Crystals of three elements: degree of spin polarisation near the Fermi level, net spin moment per atom and density of states near the Fermi level

Here are 15 crystals of three elements with their degree of spin polarisation near the Fermi level, net spin moment per atom and density of states near the Fermi level. The values were calculated with PW91, using VASP 6.6.1. The structures were not relaxed with the same method. That step had been done with PBEsol beforehand.

```json
[
  {"crystal": "CoNi2Pt2", "structure": "Imm2", "degree of spin polarisation (%)": 61.9, "net moment per atom (μB)": 0.8, "DOS within 0.2 eV of the Fermi level (states/eV per atom)": 1.320},
  {"crystal": "Co3Au3Sb2", "structure": "P4mm", "degree of spin polarisation (%)": 41.2, "net moment per atom (μB)": 0.4, "DOS within 0.2 eV of the Fermi level (states/eV per atom)": 0.975},
  {"crystal": "Co3Cu3Sn2", "structure": "R3m", "degree of spin polarisation (%)": 57.0, "net moment per atom (μB)": 0.3, "DOS within 0.2 eV of the Fermi level (states/eV per atom)": 0.940},
  {"crystal": "Fe2CoRh", "structure": "P4/mmm", "degree of spin polarisation (%)": 65.6, "net moment per atom (μB)": 2.1, "DOS within 0.2 eV of the Fermi level (states/eV per atom)": 0.887},
  {"crystal": "CoCuAg", "structure": "P3m1", "degree of spin polarisation (%)": 63.0, "net moment per atom (μB)": 0.5, "DOS within 0.2 eV of the Fermi level (states/eV per atom)": 0.858},
  {"crystal": "CoCu2Ag", "structure": "P2", "degree of spin polarisation (%)": 60.4, "net moment per atom (μB)": 0.4, "DOS within 0.2 eV of the Fermi level (states/eV per atom)": 0.832},
  {"crystal": "FeNiB", "structure": "Ima2", "degree of spin polarisation (%)": 33.3, "net moment per atom (μB)": 0.7, "DOS within 0.2 eV of the Fermi level (states/eV per atom)": 0.803},
  {"crystal": "MnCdBi2", "structure": "P4/nmm", "degree of spin polarisation (%)": 42.3, "net moment per atom (μB)": 0.9, "DOS within 0.2 eV of the Fermi level (states/eV per atom)": 0.739},
  {"crystal": "NbMnAs2", "structure": "P-3m1", "degree of spin polarisation (%)": 19.8, "net moment per atom (μB)": 0.5, "DOS within 0.2 eV of the Fermi level (states/eV per atom)": 0.630},
  {"crystal": "NiCuAg", "structure": "P3m1", "degree of spin polarisation (%)": 15.2, "net moment per atom (μB)": 0.1, "DOS within 0.2 eV of the Fermi level (states/eV per atom)": 0.613},
  {"crystal": "RuWO5", "structure": "I4mm", "degree of spin polarisation (%)": 10.6, "net moment per atom (μB)": 0.1, "DOS within 0.2 eV of the Fermi level (states/eV per atom)": 0.587},
  {"crystal": "In6FeMo", "structure": "C2/m", "degree of spin polarisation (%)": 46.8, "net moment per atom (μB)": 0.3, "DOS within 0.2 eV of the Fermi level (states/eV per atom)": 0.584},
  {"crystal": "Ga6FeMo", "structure": "C2/m", "degree of spin polarisation (%)": 38.2, "net moment per atom (μB)": 0.3, "DOS within 0.2 eV of the Fermi level (states/eV per atom)": 0.567},
  {"crystal": "TaMnB2", "structure": "Amm2", "degree of spin polarisation (%)": 34.5, "net moment per atom (μB)": 0.4, "DOS within 0.2 eV of the Fermi level (states/eV per atom)": 0.563},
  {"crystal": "MnFeGe4", "structure": "I422", "degree of spin polarisation (%)": 19.2, "net moment per atom (μB)": 0.4, "DOS within 0.2 eV of the Fermi level (states/eV per atom)": 0.537}
]
```

There is a tendency for a higher density of states near the Fermi level to go with a higher degree of spin polarisation near the Fermi level. It is a tendency, not a strict rule. The tendency does not hold for FeNiB and In6FeMo. Although FeNiB has a higher density of states near the Fermi level (0.803 states/eV per atom against 0.584 states/eV per atom), its degree of spin polarisation near the Fermi level (33.3 %) is lower than that of In6FeMo (46.8 %). The same kind of exception shows up for Co3Au3Sb2 and CoCu2Ag. Going by density of states near the Fermi level, Co3Au3Sb2 is ahead with 0.975 states/eV per atom to 0.832 states/eV per atom, and still its degree of spin polarisation near the Fermi level of 41.2 % is lower than the 60.4 % we get for CoCu2Ag.